Calculated volume per atom, density of states near the Fermi level, density and formation energy of crystals of space group P6_3/mmc that contain silicon

In what follows, 6 crystals of space group P6_3/mmc that contain silicon are compared by their volume per atom, density of states near the Fermi level, density and formation energy, all calculated with PBEsol in CP2K 2026.2.

```
crystal  volume per atom (Å³)  DOS within 0.2 eV of the Fermi level (states/eV per atom)  density (g/cm³)  formation energy (eV/atom)
Pt2Si                   14.62                                                      0.423            15.83                     -0.4489
Pd2Si                   13.99                                                      0.462             9.53                     -0.5515
Ni2Si                   10.71                                                      0.563             7.52                     -0.5584
IrSiGe                  14.96                                                      0.760            10.84                      0.5276
Co2Si                   10.32                                                      0.859             7.83                     -0.3778
Ru2Si                   13.11                                                      1.315             9.72                     -0.1443
```

As a rule, the volume per atom tends to be larger where the density is higher. An exception appears with Pt2Si and IrSiGe. Although Pt2Si has the higher density (15.83 g/cm³ against 10.84 g/cm³), its volume per atom of 14.62 Å³ is smaller than the 14.96 Å³ of IrSiGe. For a crystal, the density follows from the mean atomic mass divided by the volume per atom. Taking u and Å³ as units, the factor 1.6605 gives the value in g/cm³. With 14.96 Å³, IrSiGe has the largest volume per atom in the table, and Co2Si has the smallest, at 10.32 Å³.